**Calculated densities of states near the Fermi level for crystals that contain aluminium**

This table gathers calculated densities of states near the Fermi level for 7 crystals that contain aluminium. The calculations were done in SIESTA with AM05. The crystal structures had been relaxed with PBEsol before these calculations. The mean atomic mass simply follows from each formula and does not come from the calculations.

| crystal | mean atomic mass (u) | DOS within 0.2 eV of the Fermi level (states/eV per atom) |
|---|---|---|
| ZnAl2O4 (I4/mmm) | 26 | 0.094 |
| Al2Co (P-3m1) | 38 | 0.636 |
| Al3NiCuRu (P3m1) | 51 | 0.513 |
| AlFeNi3Pd3 (P-4m2) | 72 | 0.774 |
| AlInSbP (R3m) | 74 | 0.059 |
| AlMo3 (Pm-3n) | 79 | 0.428 |
| AlGaW6 (Pm-3) | 150 | 0.395 |

In this table the density of states near the Fermi level and the mean atomic mass are not related in any clear way. AlFeNi3Pd3 has the highest density of states near the Fermi level here, 0.774 states/eV per atom, while AlInSbP has the lowest density of states near the Fermi level, 0.059 states/eV per atom.

It is worth keeping in mind that such calculations cannot tell us whether each of these crystals can be made, and a few exist only on paper.